Calculated elastic constant C11, shear modulus, Poisson's ratio and lattice parameter a of crystals with the cubic Laves structure

Below are calculated values for 11 crystals with the cubic Laves structure. The table gives the elastic constant C11, shear modulus, Poisson's ratio and lattice parameter a, computed with r2SCAN in the unnamed plane-wave code.

| crystal | C11 (GPa) | shear modulus (GPa) | Poisson's ratio | a (Å) |
|---|---|---|---|---|
| ScIr2 | 341 | 107.3 | 0.302 | 7.359 |
| V2W | 391 | 100.6 | 0.322 | 6.962 |
| ZrCo2 | 308 | 95.6 | 0.296 | 6.840 |
| HfNi2 | 308 | 94.3 | 0.291 | 6.865 |
| V2Mo | 340 | 81.0 | 0.340 | 6.977 |
| ThIr2 | 295 | 80.8 | 0.334 | 7.675 |
| ErAl2 | 187 | 69.6 | 0.173 | 7.783 |
| HfZn2 | 213 | 68.2 | 0.265 | 7.282 |
| TaNb2 | 282 | 59.8 | 0.357 | 7.629 |
| CaAl2 | 122 | 46.8 | 0.192 | 7.985 |
| YZn2 | 126 | 44.4 | 0.255 | 7.670 |

In general, a higher shear modulus goes with a higher elastic constant C11. An exception to the trend: ErAl2 has a higher shear modulus than TaNb2 (69.6 GPa against 59.8 GPa), but a lower elastic constant C11 (187 GPa against 282 GPa). The highest shear modulus belongs to ScIr2, at 107.3 GPa. The lowest belongs to YZn2, at 44.4 GPa.